Calculated effective electron mass and refractive index at 589 nm of crystals that contain barium

This table gives effective electron mass and refractive index at 589 nm for 6 crystals that contain barium. The values are not measured. They were calculated with PBEsol, using GPAW. Only the mean atomic mass does not come from the calculations. It is computed from the formula. These calculations say nothing about whether every crystal listed can actually be made. Some are known only from calculations.

```
crystal             electron mass (mₑ)  mean atomic mass (u)  refractive index at 589 nm
Ba2ZrTiO6 (P4/mmm)                 0.6                 50.97                        2.58
Ba3AsPS8 (P3m1)                    0.4                 59.57                        2.78
Ba3As2S8 (P-3m1)                   0.3                 62.95                        2.84
Ba2BiSbO6 (R-3)                    0.4                 70.14                        2.61
Ba2TaBiO6 (C2/m)                   0.5                 76.06                        2.58
BaO (NiAs type)                    0.5                 76.66                        2.36
```

When the crystals are compared by refractive index at 589 nm, those with a higher refractive index at 589 nm mostly have a smaller effective electron mass. Compare Ba2ZrTiO6 and BaO. Ba2ZrTiO6 has the higher refractive index at 589 nm, 2.58 against 2.36. Its effective electron mass, however, is larger: 0.6 mₑ against 0.5 mₑ. The refractive index at 589 nm is highest for Ba3As2S8, at 2.84, and lowest for BaO, at 2.36.